**Crystals of three elements: effective electron mass and minimum direct gap**

For 19 crystals of three elements, we calculated the effective electron mass and minimum direct gap with PBE in FLEUR, and the results are gathered in the table below. The crystal structures were not relaxed with the same method. That step had already been done with PBEsol. Unlike the other columns, the mean atomic mass needs no calculation of the crystal. The formula fixes it.

| crystal | structure | electron mass (mₑ) | minimum direct gap (eV) | mean atomic mass (u) |
|---|---|---|---|---|
| GaInN2 | P-4m2 | 0.052 | 0.351 | 53.14 |
| Cu3AgO2 | R-3m | 0.821 | 0.825 | 55.08 |
| MgCd2Te3 | P3m1 | 0.098 | 1.148 | 105.32 |
| YGaN2 | P3m1 | 0.145 | 1.173 | 46.66 |
| ScInN2 | P3m1 | 0.208 | 1.504 | 46.95 |
| RbBiS2 | R-3m | 0.245 | 1.774 | 89.64 |
| Zn4SeS3 | P-43m | 0.162 | 1.931 | 54.58 |
| Y2InN3 | P-3m1 | 0.421 | 1.980 | 55.78 |
| La2TeO2 | I4/mmm | 0.604 | 2.174 | 87.48 |
| CaMg2N2 | P-3m1 | 0.222 | 2.191 | 23.34 |
| ScInO3 | R3c | 0.401 | 2.926 | 41.55 |
| K2BaS2 | P-3m1 | 0.337 | 2.944 | 55.93 |
| ScTaO4 | P2_1 | 1.995 | 3.264 | 48.32 |
| LaLuO3 | P6_3/mmc | 0.438 | 3.320 | 72.38 |
| LuScO3 | P3m1 | 1.009 | 3.996 | 53.58 |
| LaYO3 | P3m1 | 1.050 | 4.438 | 55.16 |
| ZrHf3O8 | P-42m | 0.898 | 4.515 | 62.89 |
| MgZnF4 | Cmmm | 0.509 | 5.057 | 27.61 |
| YOF | R-3m | 1.321 | 5.072 | 41.30 |

YOF has the largest minimum direct gap of the table, 5.072 eV. At the other end is GaInN2, with 0.351 eV. Crystals with a larger minimum direct gap mostly have a larger effective electron mass as well, although this is a tendency rather than a strict rule. Compare CaMg2N2 with Cu3AgO2. Although the minimum direct gap of CaMg2N2 (2.191 eV) is larger than that of Cu3AgO2 (0.825 eV), the effective electron mass of CaMg2N2 (0.222 mₑ) is smaller than that of Cu3AgO2 (0.821 mₑ). We see the same kind of departure when comparing MgZnF4 with ScTaO4. Here MgZnF4 has the larger minimum direct gap, 5.057 eV as opposed to 3.264 eV, and yet its effective electron mass (0.509 mₑ) is smaller than that of ScTaO4 (1.995 mₑ). Although ScTaO4 and LaLuO3 share nearly the same minimum direct gap, 3.264 eV and 3.320 eV, they differ clearly in effective electron mass, which is 1.995 mₑ for ScTaO4 and 0.438 mₑ for LaLuO3.